## Formation energy, mean nearest-neighbour distance and maximum zone-centre phonon frequency without LO shift of crystals that contain iron

For each of 9 crystals that contain iron, the table shows the formation energy, mean nearest-neighbour distance and maximum zone-centre phonon frequency without LO shift. These are calculated values (PET-OMat-S, UPET 0.3.1).

```
crystal             formation energy (eV/atom)  mean nearest-neighbour distance (Å)  max. phonon at Γ, no LO shift (cm⁻¹)
Fe3NiB4 (Pm)                             -0.33                                1.962                                769.00
Fe3Co2 (I4/mmm)                          -0.05                                2.461                                283.97
FeCoNi2 (P-3m1)                           0.00                                2.490                                286.15
Fe7Sn4 (P-6m2)                            0.15                                2.535                                256.81
Fe4Pd3 (R-3m)                             0.03                                2.559                                233.05
Fe2CuPd (P3m1)                            0.09                                2.590                                261.52
Zn2CrFe (P4/mmm)                          0.21                                2.591                                240.53
Fe3Ag (Cu3Au type)                        0.32                                2.666                                252.13
BaFeSnTe4 (I-4)                          -0.45                                2.816                                196.73
```

Of all entries, BaFeSnTe4 has the largest mean nearest-neighbour distance (2.816 Å) and Fe3NiB4 the smallest mean nearest-neighbour distance (1.962 Å). Where the maximum zone-centre phonon frequency without LO shift is higher, the mean nearest-neighbour distance is usually smaller. Compare Fe3Ag and Fe4Pd3. The maximum zone-centre phonon frequency without LO shift is 252.13 cm⁻¹ for Fe3Ag and 233.05 cm⁻¹ for Fe4Pd3, so Fe3Ag has the higher maximum zone-centre phonon frequency without LO shift. Still, its mean nearest-neighbour distance of 2.666 Å is larger than the 2.559 Å of Fe4Pd3.